**Computed density, longitudinal speed of sound and shear modulus: crystals of 5 elements**

Listed below are 13 crystals of 5 elements together with their density, longitudinal speed of sound and shear modulus. All values were calculated with Stillinger-Weber using LAMMPS 22 Jul 2025.

| crystal | structure | density (g/cm³) | longitudinal speed of sound (km/s) | shear modulus (GPa) |
|---|---|---|---|---|
| Cd6Hg2Te6SeS | R3m | 6.4 | 3.398 | 20.7 |
| Cd2HgTeSeS | C2 | 6.4 | 3.579 | 23.8 |
| Zn3Cd2HgTe3Se3 | P31m | 6.2 | 3.725 | 22.6 |
| ZnCdHg2SeS3 | Pmm2 | 6.4 | 3.840 | 23.7 |
| ZnCd8Hg3Se10S2 | P1 | 6.2 | 3.893 | 29.2 |
| Zn3Cd3Te4SeS | Pm | 5.6 | 4.013 | 25.2 |
| Zn2Cd2Te2SeS | Amm2 | 5.5 | 4.168 | 27.1 |
| ZnCd3TeSe2S | Amm2 | 5.5 | 4.177 | 29.3 |
| ZnCd2HgSe2S2 | Aem2 | 5.9 | 4.225 | 31.6 |
| Zn2Cd3TeSeS3 | P1 | 5.1 | 4.626 | 32.7 |
| Zn4Cd2TeSe2S3 | Cm | 5.1 | 4.828 | 33.3 |
| Zn3CdTeSeS2 | Cm | 5.0 | 4.906 | 33.9 |
| Zn6Cd6Te2SeS9 | P31m | 4.9 | 5.061 | 37.0 |

For Zn6Cd6Te2SeS9, a longitudinal speed of sound of 5.061 km/s is calculated, which is the highest in the table. The lowest longitudinal speed of sound is that of Cd6Hg2Te6SeS, 3.398 km/s. Crystals with a higher longitudinal speed of sound tend to have a higher shear modulus as well. An exception is found for Zn3Cd2HgTe3Se3 and Cd2HgTeSeS: the longitudinal speed of sound of Zn3Cd2HgTe3Se3 is higher (3.725 km/s against 3.579 km/s), yet its shear modulus is lower (22.6 GPa against 23.8 GPa). The mean longitudinal speed of sound is 3.777 km/s for the 6 crystals that contain mercury and 4.540 km/s for all others.